Calculated band gap and lattice parameter a of crystals of space group R-3m that contain iodine

I run PBEsol calculations in CP2K 2026.2 for 7 crystals of space group R-3m that contain iodine, and the table shows the resulting band gap and lattice parameter a. No calculation goes into the mean atomic mass. The formula fixes it.

```json
[
  {"crystal": "Au2ICl", "band gap (eV)": 0.000, "a (Å)": 4.15, "mean atomic mass (u)": 139.07},
  {"crystal": "Ba2PI", "band gap (eV)": 1.498, "a (Å)": 4.71, "mean atomic mass (u)": 108.13},
  {"crystal": "Sr2AsI", "band gap (eV)": 1.634, "a (Å)": 4.59, "mean atomic mass (u)": 94.27},
  {"crystal": "Sr2PI", "band gap (eV)": 1.982, "a (Å)": 4.50, "mean atomic mass (u)": 83.28},
  {"crystal": "Sr2IN", "band gap (eV)": 1.917, "a (Å)": 4.00, "mean atomic mass (u)": 79.04},
  {"crystal": "Cu2ICl", "band gap (eV)": 0.000, "a (Å)": 3.87, "mean atomic mass (u)": 72.36},
  {"crystal": "Mg2PI", "band gap (eV)": 0.514, "a (Å)": 4.02, "mean atomic mass (u)": 51.62}
]
```

The lattice parameter a ranges from 3.87 Å for Cu2ICl up to 4.71 Å for Ba2PI. As a rule, though not a strict one, a crystal with a higher mean atomic mass also has a larger lattice parameter a. Compare Au2ICl with Sr2AsI. The mean atomic mass is 139.07 u for Au2ICl and 94.27 u for Sr2AsI. The lattice parameter a is 4.15 Å and 4.59 Å. So Au2ICl has the higher mean atomic mass and yet the smaller lattice parameter a.